**Band gaps of crystals of space group R32 that contain oxygen**

This table contains 7 crystals of space group R32 that contain oxygen. Their band gaps were not taken from experiment but calculated with G0W0@PBE in VASP 6.6.1. The geometries are those obtained from an earlier relaxation with PBE. The column for the mean atomic mass is derived from the chemical formula of each crystal.

| crystal | mean atomic mass (u) | band gap (eV) |
|---|---|---|
| KBe2BO3F2 | 17.1 | 9.0 |
| RbBe2BO3F2 | 22.3 | 8.8 |
| NaBe2BO3F2 | 15.3 | 8.8 |
| CsBe2BO3F2 | 27.5 | 8.7 |
| AlGaO3 | 28.9 | 5.9 |
| YTlO3 | 68.3 | 1.7 |
| SrSc2PbO6 | 48.1 | 0.8 |

For most crystals in the table, a higher mean atomic mass is accompanied by a smaller band gap. An exception to this tendency is KBe2BO3F2: its mean atomic mass is higher than that of NaBe2BO3F2 (17.1 u against 15.3 u), yet its band gap is larger (9.0 eV against 8.8 eV).

Among the listed crystals, the band gap of KBe2BO3F2 is largest and that of SrSc2PbO6 is smallest, with 9.0 eV and 0.8 eV respectively. The 4 crystals that contain boron have a mean band gap of 8.8 eV, the remaining ones a mean of 2.8 eV.